## Calculated volume per atom, density of states near the Fermi level and density for crystals of four elements

We calculated volume per atom, density of states near the Fermi level and density for 8 crystals of four elements with PBEsol, using VASP 6.6.1, and put the results in the table below. Just to be clear, the mean atomic mass comes from the formula, not from the calculations.

| crystal | structure | volume per atom (Å³) | DOS within 0.2 eV of the Fermi level (states/eV per atom) | density (g/cm³) | mean atomic mass (u) |
|---|---|---|---|---|---|
| MgZnAgSi | F-43m | 16.43 | 0.5 | 5.701 | 56.41 |
| Ga2InAsN2 | Imm2 | 15.93 | 0.2 | 6.206 | 59.53 |
| TaW2MoP4 | Amm2 | 14.53 | 0.4 | 10.979 | 96.06 |
| AgHgBrCl | P3m1 | 29.88 | 0.9 | 5.889 | 105.95 |
| Li2AgSbO4 | P-6m2 | 12.79 | 0.2 | 4.992 | 38.44 |
| TiTaGe2O6 | P4/mmm | 12.13 | 0.3 | 6.434 | 47.01 |
| Al3CuPtRh | Pmmm | 15.92 | 0.4 | 7.691 | 73.75 |
| LiNbNCl | P-6m2 | 13.11 | 0.5 | 4.727 | 37.33 |

There's a general trend here: the higher the mean atomic mass, the larger the volume per atom, more or less. TaW2MoP4 and MgZnAgSi don't follow the trend. The mean atomic mass of TaW2MoP4 is 96.06 u, that of MgZnAgSi 56.41 u, yet TaW2MoP4 has the smaller volume per atom: 14.53 Å³ against 16.43 Å³. The 3 crystals that contain silver have a mean volume per atom of 19.70 Å³, the rest 14.32 Å³.